The table covers 10 crystals of space group Pm that contain oxygen. Its columns give the band gap and volume per atom, as calculated with r2SCAN in VASP.

| crystal | band gap (eV) | volume per atom (Å³) |
|---|---|---|
| Cs2Y2S3O | 2.34 | 26.93 |
| Rb2Y2S3O | 2.67 | 25.27 |
| K2Y2S3O | 2.75 | 23.96 |
| HfTiV2O8 | 0.15 | 16.97 |
| TiV3O8 | 0.19 | 15.68 |
| Hf2NbWO8 | 0.00 | 12.04 |
| CdCu4HgSi2O8 | 0.00 | 11.96 |
| HfTiNb2O8 | 0.00 | 11.65 |
| TaNbW2O8 | 0.00 | 11.44 |
| HfTi2WO8 | 0.00 | 11.20 |

The table shows a tendency. The larger the volume per atom, the larger the band gap, in most cases. Cs2Y2S3O and K2Y2S3O are an exception. Cs2Y2S3O has the larger volume per atom (26.93 Å³ against 23.96 Å³). Yet its band gap is smaller, at 2.34 eV against 2.75 eV. The mean band gap is 2.59 eV for the 3 crystals that contain sulfur. It is 0.05 eV for the rest.